## Computed distance to the site's neighbours, substitution energy and change in volume per atom of point defects in crystals that contain tin

This table gives computed distance to the site's neighbours, substitution energy and change in volume per atom for 13 point defects in crystals that contain tin. The calculations used PBEsol as implemented in VASP.

```
crystal     crystal structure                      defect  mean distance to neighbours (Å)  substitution energy (eV)  change in volume (%)
MgSnO3                    R-3  In-doped, cell of 40 atoms                            2.193                      2.58                   2.5
Cu2HgSnS4               I-42m   V-doped, cell of 32 atoms                            2.223                     -0.76                  -2.2
TiSn3Se4S4                 Cm   F-doped, cell of 24 atoms                            2.401                     -2.90                  -0.4
Cu2ZnSnS4                 I-4  Mg-doped, cell of 32 atoms                            2.427                     -1.10                   1.0
Si8Ge3Sn                 P3m1  Sb-doped, cell of 36 atoms                            2.627                      0.82                   1.9
ScAuSn           half-Heusler  Sb-doped, cell of 24 atoms                            2.809                      0.41                   0.2
Mg2CdSnSe4             P4/mmm  In-doped, cell of 32 atoms                            2.830                      0.21                   0.5
Cs2SnI6                 Fm-3m  In-doped, cell of 36 atoms                            2.909                      0.29                  -0.1
Nb3Sn                   Pm-3n  In-doped, cell of 32 atoms                            2.948                      0.90                   0.0
SnSb                rock salt  As-doped, cell of 32 atoms                            2.953                      0.34                  -0.7
GeSnTeSe                  R3m   I-doped, cell of 28 atoms                            3.106                      0.31                   0.7
GeSn2Te4                  P-1  Bi-doped, cell of 35 atoms                            3.115                      0.14                   0.8
K2SnCl6                P2_1/c  Cs-doped, cell of 36 atoms                            3.494                     -0.19                   1.2
```

The distance to the site's neighbours reaches its maximum of 3.494 Å for Cs-doped K2SnCl6. Its minimum, 2.193 Å, belongs to In-doped MgSnO3. No systematic dependence of the change in volume per atom on the distance to the site's neighbours appears in these data.

Each defect is neutral. Its energy is computed for atoms exchanged with the pure elements.